Here you find 18 crystals of space group Pm with their mean nearest-neighbour distance and density, each calculated with PBEsol in VASP.

\begin{tabular}{lrr}
\hline
crystal & mean nearest-neighbour distance (Å) & density (g/cm³) \\
\hline
Cs2Mg2I3Br2Cl & 2.91 & 4.13 \\
Si5Ge11 & 2.40 & 4.48 \\
Ge2SiN4 & 1.79 & 4.65 \\
Ba4Ge2Te3Se4S & 2.64 & 5.31 \\
In3P2N & 2.32 & 5.39 \\
TaSi5Ge4C2 & 2.13 & 5.49 \\
Zr3NiSi4 & 2.49 & 5.68 \\
CoNi5Pd2Si8 & 2.28 & 6.58 \\
VNiRu2Si4 & 2.37 & 6.76 \\
HgPb3Se4 & 2.82 & 7.17 \\
Co2NiPdSi3Ge & 2.30 & 7.25 \\
CoPd3Si4 & 2.35 & 7.42 \\
Zr2CoCu & 2.62 & 7.71 \\
FeCo2PdB4 & 1.96 & 8.19 \\
Hf2WSiO8 & 1.92 & 8.82 \\
TaWTe3S & 2.65 & 8.99 \\
In2NiCu4Ag & 2.59 & 9.56 \\
Ni3Ag3Mo2 & 2.53 & 10.31 \\
\hline
\end{tabular}

If you sort by mean nearest-neighbour distance, the densities come out with no clear pattern. Compare Ba4Ge2Te3Se4S with TaWTe3S. Their mean nearest-neighbour distances almost match, at 2.64 Å and 2.65 Å, while their densities differ clearly, at 5.31 g/cm³ and 8.99 g/cm³. The mean nearest-neighbour distance is largest for Cs2Mg2I3Br2Cl, at 2.91 Å, and smallest for Ge2SiN4, at 1.79 Å.

The results do not show whether all of these crystals can be made. Some are known only from calculations.